The band gap, mean nearest-neighbour distance and effective hole mass of 12 crystals that contain magnesium follow, all computed in VASP 6.6.1 with LDA.

| crystal | band gap (eV) | mean nearest-neighbour distance (Å) | hole mass (mₑ) |
|---|---|---|---|
| Mg3Zn3P4 (P-43m) | 0.73 | 2.462 | 0.3 |
| Mg3Zn2Cd3S8 (Pm) | 1.82 | 2.374 | 0.5 |
| Mg2PtO4 (Imma) | 1.02 | 1.981 | 1.5 |
| MgS (rock salt) | 2.67 | 2.566 | 0.5 |
| Mg2CdHg2Se5 (I-4m2) | 0.37 | 2.583 | 0.1 |
| MgWPb2O6 (Fm-3m) | 2.29 | 2.100 | 0.4 |
| MgSiN2 (I-42d) | 3.37 | 1.828 | 1.4 |
| Mg6SiTe2C (Fm-3m) | 0.66 | 2.424 | 0.2 |
| MgZn4S5 (R3m) | 2.20 | 2.305 | 0.4 |
| Mg2ZnO3 (P-3m1) | 3.34 | 2.083 | 1.1 |
| MgSn2I3Br3 (P31m) | 1.42 | 2.805 | 0.5 |
| Mg2PbO4 (spinel) | 0.68 | 2.060 | 1.5 |

The mean nearest-neighbour distance ranges from 1.828 Å for MgSiN2 to 2.805 Å for MgSn2I3Br3. As a rule, where the mean nearest-neighbour distance is larger, the effective hole mass is smaller. Not every pair follows the rule. The mean nearest-neighbour distance of MgSn2I3Br3 is larger than that of Mg6SiTe2C, 2.805 Å against 2.424 Å, yet its effective hole mass, 0.5 mₑ, is larger than that of Mg6SiTe2C, 0.2 mₑ. The effective hole mass of MgWPb2O6, 0.4 mₑ, differs clearly from that of Mg2ZnO3, 1.1 mₑ, although their mean nearest-neighbour distances are close (2.100 Å and 2.083 Å). Measured band gaps are usually larger than those calculated with LDA.